The table gives calculated values for 8 crystals of space group Imm2. It shows the formation energy and effective hole mass. We used PBE in VASP for all of them.

\begin{tabular}{lrr}
\hline
crystal & formation energy (eV/atom) & hole mass (mₑ) \\
\hline
Hf2TiSnPb4O12 & -2.22 & 0.63 \\
ScPb2SbO6 & -1.87 & 0.75 \\
Sn2Pb4Bi2O13 & -1.26 & 1.78 \\
Al3Ga2As3P2 & -0.47 & 0.33 \\
Al4GaAs5 & -0.46 & 0.19 \\
Al4GaIn2As7 & -0.38 & 0.30 \\
Al7Sb4P3 & -0.30 & 0.25 \\
Ga2In3P5 & -0.29 & 0.15 \\
\hline
\end{tabular}

There is a trend in the table. Crystals with a larger effective hole mass tend to have a lower formation energy. Sn2Pb4Bi2O13 and Hf2TiSnPb4O12 go against this trend. The effective hole mass of Sn2Pb4Bi2O13 is larger (1.78 mₑ against 0.63 mₑ). But its formation energy is higher (-1.26 eV/atom against -2.22 eV/atom). We split the table into two groups. The 3 crystals that contain lead have a mean formation energy of -1.78 eV/atom. The others average -0.38 eV/atom. We cannot tell from these calculations whether every crystal here can be made. Some are only on paper.